Crystals of space group Cmmm, with calculated mean nearest-neighbour distance, density and density of states near the Fermi level

Listed below are 17 crystals of space group Cmmm together with their mean nearest-neighbour distance, density and density of states near the Fermi level. The values come from r2SCAN+rVV10 calculations performed in VASP 6.6.1.

```json
[
  {"crystal": "AlAuH4", "mean nearest-neighbour distance (Å)": 1.6203, "density (g/cm³)": 5.82, "DOS within 0.2 eV of the Fermi level (states/eV per atom)": 0.01},
  {"crystal": "YAuH4", "mean nearest-neighbour distance (Å)": 1.7938, "density (g/cm³)": 7.40, "DOS within 0.2 eV of the Fermi level (states/eV per atom)": 0.07},
  {"crystal": "TlAuH4", "mean nearest-neighbour distance (Å)": 1.8562, "density (g/cm³)": 8.71, "DOS within 0.2 eV of the Fermi level (states/eV per atom)": 0.08},
  {"crystal": "HfTa2NbC4", "mean nearest-neighbour distance (Å)": 2.2429, "density (g/cm³)": 12.41, "DOS within 0.2 eV of the Fermi level (states/eV per atom)": 0.30},
  {"crystal": "Ni2Pt3Si3Ge2", "mean nearest-neighbour distance (Å)": 2.4133, "density (g/cm³)": 10.56, "DOS within 0.2 eV of the Fermi level (states/eV per atom)": 0.36},
  {"crystal": "TaSi", "mean nearest-neighbour distance (Å)": 2.5817, "density (g/cm³)": 11.19, "DOS within 0.2 eV of the Fermi level (states/eV per atom)": 0.39},
  {"crystal": "ZrSi", "mean nearest-neighbour distance (Å)": 2.7272, "density (g/cm³)": 5.46, "DOS within 0.2 eV of the Fermi level (states/eV per atom)": 0.41},
  {"crystal": "AlW", "mean nearest-neighbour distance (Å)": 2.6886, "density (g/cm³)": 11.56, "DOS within 0.2 eV of the Fermi level (states/eV per atom)": 0.43},
  {"crystal": "NbSi", "mean nearest-neighbour distance (Å)": 2.5930, "density (g/cm³)": 6.36, "DOS within 0.2 eV of the Fermi level (states/eV per atom)": 0.48},
  {"crystal": "ZrTi2Si2Ge", "mean nearest-neighbour distance (Å)": 2.6163, "density (g/cm³)": 5.43, "DOS within 0.2 eV of the Fermi level (states/eV per atom)": 0.50},
  {"crystal": "AgW3", "mean nearest-neighbour distance (Å)": 2.7104, "density (g/cm³)": 17.17, "DOS within 0.2 eV of the Fermi level (states/eV per atom)": 0.58},
  {"crystal": "NbW", "mean nearest-neighbour distance (Å)": 2.7865, "density (g/cm³)": 13.75, "DOS within 0.2 eV of the Fermi level (states/eV per atom)": 0.64},
  {"crystal": "Nb3Au", "mean nearest-neighbour distance (Å)": 2.8049, "density (g/cm³)": 11.09, "DOS within 0.2 eV of the Fermi level (states/eV per atom)": 0.71},
  {"crystal": "NbAg", "mean nearest-neighbour distance (Å)": 2.7122, "density (g/cm³)": 9.66, "DOS within 0.2 eV of the Fermi level (states/eV per atom)": 0.72},
  {"crystal": "Nb3Cu", "mean nearest-neighbour distance (Å)": 2.7089, "density (g/cm³)": 8.55, "DOS within 0.2 eV of the Fermi level (states/eV per atom)": 0.79},
  {"crystal": "TiMo", "mean nearest-neighbour distance (Å)": 2.6577, "density (g/cm³)": 7.59, "DOS within 0.2 eV of the Fermi level (states/eV per atom)": 1.12},
  {"crystal": "ZrHf", "mean nearest-neighbour distance (Å)": 3.0850, "density (g/cm³)": 10.03, "DOS within 0.2 eV of the Fermi level (states/eV per atom)": 1.50}
]
```

The highest density of states near the Fermi level in the table belongs to ZrHf (1.50 states/eV per atom), and the lowest to AlAuH4 (0.01 states/eV per atom). There is a general tendency for the mean nearest-neighbour distance to increase along with the density of states near the Fermi level, with some departures from it. TiMo and ZrSi run counter to this tendency. TiMo has the higher density of states near the Fermi level of the two, 1.12 states/eV per atom against 0.41 states/eV per atom, but a smaller mean nearest-neighbour distance, 2.6577 Å against 2.7272 Å.